### Calculated mean nearest-neighbour distance, bulk modulus and maximum zone-centre phonon frequency without LO shift for crystals that contain silicon

The mean nearest-neighbour distance, bulk modulus and maximum zone-centre phonon frequency without LO shift shown here were obtained from PET-OMat-S calculations in UPET for 15 crystals that contain silicon.

```
crystal	structure	mean nearest-neighbour distance (Å)	bulk modulus (GPa)	max. phonon at Γ, no LO shift (cm⁻¹)
Si3Pb5C4	Pm	2.087	36	1670.7
Si2GeSn5	Cm	2.667	44	314.1
ZnCuAgSiTe4	I-4	2.624	46	327.3
Si3Ge	R3m	2.379	80	485.1
Zr2Ti2Si5Ge3	C2	2.634	118	357.9
TaSi3Ge2C2	Pm	2.054	132	930.4
NiPtSiGe	Pmm2	2.377	149	373.4
V2SiGe	Pmc2_1	2.461	158	382.5
NiIrSiGe	Pm	2.398	165	412.0
TaSi5SnC5	P3	1.994	167	757.8
CoNi2PtSi4	Pm	2.312	175	432.9
Co2NiPtSi4	Pm	2.309	179	438.1
NiMoSi2	P2_1	2.385	181	423.2
Mo3Si3C5	Cm	1.917	200	826.2
Hf2SiSnO8	Imm2	1.925	202	809.3
```

When the crystals were compared, those with a higher maximum zone-centre phonon frequency without LO shift mostly had a smaller mean nearest-neighbour distance. Si3Pb5C4 and Hf2SiSnO8 went against this. With 1670.7 cm⁻¹, Si3Pb5C4 had a higher maximum zone-centre phonon frequency without LO shift than Hf2SiSnO8, which had 809.3 cm⁻¹. Even so, the mean nearest-neighbour distance of Si3Pb5C4, 2.087 Å, was larger than that of Hf2SiSnO8, 1.925 Å. Another exception was Si3Ge compared with CoNi2PtSi4. With 485.1 cm⁻¹, Si3Ge had the higher maximum zone-centre phonon frequency without LO shift (against 432.9 cm⁻¹ for CoNi2PtSi4), yet we obtained a larger mean nearest-neighbour distance for Si3Ge, 2.379 Å against 2.312 Å. The highest maximum zone-centre phonon frequency without LO shift in the table was found for Si3Pb5C4, at 1670.7 cm⁻¹, while the lowest maximum zone-centre phonon frequency without LO shift was that of Si2GeSn5, at 314.1 cm⁻¹. Averaged over the 4 crystals that contain carbon, the maximum zone-centre phonon frequency without LO shift was 1046.3 cm⁻¹. For the other crystals it was 432.3 cm⁻¹.